**Electron affinity, band gap and ionisation energy calculated for films that contain tin**

Here the electron affinity, band gap and ionisation energy of 8 films that contain tin are shown. Each value was calculated in GPAW, with PBEsol as the method.

```
crystal,crystal structure,film,electron affinity (eV),band gap (eV),ionisation energy (eV)
SiSn(0001),P6_3/mmc,"13.8 Å, H-capped",4.081,0.4,4.5
SiGe2Sn(10-10),P6_3mc,"10.7 Å, H-capped",3.960,0.4,4.4
Ge2SnPb3Te6(110),–,"10 Å, Ge at the surface",4.213,0.4,4.6
Sn2PbTe2Se(11-20),P3m1,4.4 Å,3.675,1.0,4.6
GeSn(110),zinc blende,"6.5 Å, H-capped",3.676,0.9,4.6
Sn2SeS(110),–,"8 Å, S at the surface",3.890,0.7,4.5
SnF2(001),P4_12_12,12.4 Å,2.226,3.4,5.7
SnO2(100),I4/m,5.3 Å,6.655,0.3,6.9
```

Of all crystals in the table, SnF2(001) has the largest band gap, 3.4 eV, while SnO2(100) has the smallest band gap, 0.3 eV. It can be seen that electron affinity and band gap mostly run in opposite directions: the crystals with a larger electron affinity usually have a smaller band gap.